Below are 9 copper-doped crystals. For each one the table gives the substitution energy and change in volume per atom, as calculated with rev-vdW-DF2 in VASP 6.6.1.

| crystal | crystal structure | defect | substitution energy (eV) | change in volume (%) |
|---|---|---|---|---|
| Zn3In2S6 | P3m1 | Cu-doped, cell of 33 atoms | 0.774 | −0.53 |
| Ge2Sb2Te5 | P-3m1 | Cu-doped, cell of 36 atoms | 0.496 | −2.19 |
| GeSb2Te2S2 | R3m | Cu-doped, cell of 28 atoms | 0.869 | −0.44 |
| ZrSe2 | CdI2 type | Cu-doped, cell of 27 atoms | 5.365 | −1.62 |
| FeI2 | CdI2 type | Cu-doped, cell of 24 atoms | −0.225 | −0.13 |
| MnH2O2 | C2/m | Cu-doped, cell of 30 atoms | 1.637 | −1.45 |
| Mg2CdSnO4 | Pm | Cu-doped, cell of 32 atoms | 4.211 | 0.60 |
| PdPtSe4 | P2_1/c | Cu-doped, cell of 24 atoms | 0.716 | −3.72 |
| ZnSnTeSe | P3m1 | Cu-doped, cell of 32 atoms | 1.121 | −0.97 |

The highest substitution energy in the table belongs to Cu-doped ZrSe2 (5.365 eV). The lowest substitution energy belongs to Cu-doped FeI2 (−0.225 eV). For these crystals, substitution energy and change in volume per atom do not follow each other in any clear way.

Every defect is neutral. The energies count atoms as exchanged with the pure elements.